Silicon vacancies, calculated defect formation energy, maximum shift of a host atom and outward shift of the neighbours

For 6 silicon vacancies, the defect formation energy, maximum shift of a host atom and outward shift of the neighbours were calculated with PBEsol using the unnamed plane-wave code. The results are given below.

```
crystal      crystal structure                                      defect  defect formation energy (eV)  max. shift of a host atom (Å)  mean outward shift of neighbours (Å)
Ti4Ni3PtSi4                 Pm  Si vacancy (site 1 of 4), cell of 23 atoms                           4.1                            0.2                                −0.071
WSiGe                     C2/m                Si vacancy, cell of 35 atoms                           2.5                            0.2                                −0.029
WSi2                    P6_222                Si vacancy, cell of 26 atoms                           0.8                            0.2                                −0.042
Si14SnC                  P-42m  Si vacancy (site 5 of 5), cell of 31 atoms                           1.6                            0.4                                −0.332
Si3GeO8                   Immm  Si vacancy (site 1 of 2), cell of 47 atoms                          14.5                            0.2                                 0.126
SiC                     P6_3mc  Si vacancy (site 1 of 3), cell of 47 atoms                           7.2                            0.3                                 0.263
```

The defect formation energy is mostly higher where the outward shift of the neighbours is larger, though not in every case. The Si vacancy in WSiGe and the Si vacancy in Ti4Ni3PtSi4 run against this tendency: the Si vacancy in WSiGe has the larger outward shift of the neighbours (−0.029 Å against −0.071 Å), yet its defect formation energy is lower (2.5 eV against 4.1 eV).